For 13 crystals of space group Pmmm that contain tungsten, the mean nearest-neighbour distance and lattice parameter b given below were computed with VASP at the LDA level.

```
crystal,mean nearest-neighbour distance (Å),b (Å)
Ta3Nb3W2,2.78,4.5532
AlIrWMo,2.60,4.1777
RhIrWMo,2.72,3.8525
Nb3AgPtW3,2.75,4.3524
IrRuWMo,2.72,3.8674
AgPtW3Mo3,2.77,3.9356
ZrWSi2,2.61,3.9196
Ta3NbW4,2.75,4.4947
PtIrWMo,2.71,3.8408
Ta3AgPtW3,2.74,4.3385
Ta3W5,2.74,4.4870
VWSi2,2.49,3.8466
Ta3Nb4W,2.78,4.5800
```

The largest lattice parameter b in the table, 4.5800 Å, belongs to Ta3Nb4W, and the smallest, 3.8408 Å, to PtIrWMo. The lattice parameter b generally follows the mean nearest-neighbour distance, being larger in crystals whose mean nearest-neighbour distance is larger.

One departure from the trend concerns RhIrWMo and AlIrWMo: the mean nearest-neighbour distance of RhIrWMo is larger (2.72 Å versus 2.60 Å), yet its lattice parameter b (3.8525 Å) is smaller than that of AlIrWMo (4.1777 Å). Another deviation is found for AgPtW3Mo3 relative to Ta3W5. Despite a larger mean nearest-neighbour distance (2.77 Å versus 2.74 Å), AgPtW3Mo3 has a lattice parameter b of 3.9356 Å, which is smaller than the 4.4870 Å obtained for Ta3W5. Separating the 5 crystals that contain tantalum from the rest gives mean lattice parameter b values of 4.4907 Å and 3.9741 Å, respectively.